**Calculated band gap and lattice parameter a of crystals with the zinc-blende structure**

For 17 crystals with the zinc-blende structure, the table gives the band gap and lattice parameter a as obtained from r2SCAN+D3(BJ) calculations carried out with VASP 6.6.1.

```
crystal  band gap (eV)  a (Å)
InN               0.00  4.989
HgI               0.00  7.168
HgSe              0.00  6.159
GaSe              0.00  6.070
BiI               0.00  7.451
HgF               0.00  5.553
AsTe              0.00  6.544
YCl               0.00  6.179
GaSb              0.52  6.103
SnC               1.01  5.043
GaAs              1.05  5.641
CdS               1.56  5.857
GaP               1.84  5.428
GaN               2.18  4.493
ZnS               2.79  5.359
BeSe              3.09  5.138
BN                4.99  3.605
```

The largest lattice parameter a in the table belongs to BiI (7.451 Å), the smallest to BN (3.605 Å). If the crystals are compared in pairs, the one with the larger lattice parameter a mostly has the smaller band gap. CdS and InN go against this trend. CdS has the larger lattice parameter a of the two (5.857 Å against 4.989 Å), yet its band gap, 1.56 eV, is larger than that of InN, 0.00 eV. Another case of this kind is GaSb compared with HgF. Although the lattice parameter a of GaSb (6.103 Å) is larger than that of HgF (5.553 Å), the band gap of GaSb (0.52 eV) is larger than that of HgF (0.00 eV).